# Density of states near the Fermi level, density and mean nearest-neighbour distance of crystals that contain germanium

Below are the density of states near the Fermi level, density and mean nearest-neighbour distance of 12 crystals that contain germanium. They come from r2SCAN calculations in VASP 6.6.1.

| crystal | structure | DOS within 0.2 eV of the Fermi level (states/eV per atom) | density (g/cm³) | mean nearest-neighbour distance (Å) |
|---|---|---|---|---|
| NiRuGe2 | Pmc2_1 | 0.24 | 9.04 | 2.3887 |
| ZnGeTe2 | P4/mmm | 0.21 | 6.56 | 2.9127 |
| Hf3Ge2 | P4/mbm | 0.59 | 12.12 | 2.6979 |
| HfGe3 | I4/mmm | 0.44 | 8.95 | 2.7128 |
| NiRuGe4 | R-3m | 0.44 | 7.77 | 2.4724 |
| Si3GeC2 | Imm2 | 0.13 | 3.81 | 1.9845 |
| Cu2AgGe | Heusler | 0.23 | 9.00 | 2.6416 |
| Co3NiSi3Ge | Pm | 0.33 | 6.83 | 2.2708 |
| HfTi3Ge4 | Pmmm | 0.43 | 7.60 | 2.6304 |
| Si3Ge2C | P3m1 | 0.09 | 3.83 | 2.1500 |
| Ni3PtSi2Ge2 | Pm | 0.29 | 8.85 | 2.3365 |
| Si4GeC3 | P-4m2 | 0.16 | 3.70 | 1.9641 |

Density of states near the Fermi level and density mostly rise together. A higher density of states near the Fermi level usually comes with a higher density. Compare NiRuGe4 with NiRuGe2. The density of states near the Fermi level of NiRuGe4 is higher, at 0.44 states/eV per atom against 0.24 states/eV per atom. But its density is lower, at 7.77 g/cm³ against 9.04 g/cm³. Likewise, HfTi3Ge4 has a higher density of states near the Fermi level than Cu2AgGe (0.43 states/eV per atom vs. 0.23 states/eV per atom) but a lower density (7.60 g/cm³ vs. 9.00 g/cm³). The mean density of states near the Fermi level is 0.49 states/eV per atom among the 3 crystals that contain hafnium and 0.24 states/eV per atom among the remaining ones. The density of states near the Fermi level is highest for Hf3Ge2, at 0.59 states/eV per atom, and lowest for Si3Ge2C, at 0.09 states/eV per atom.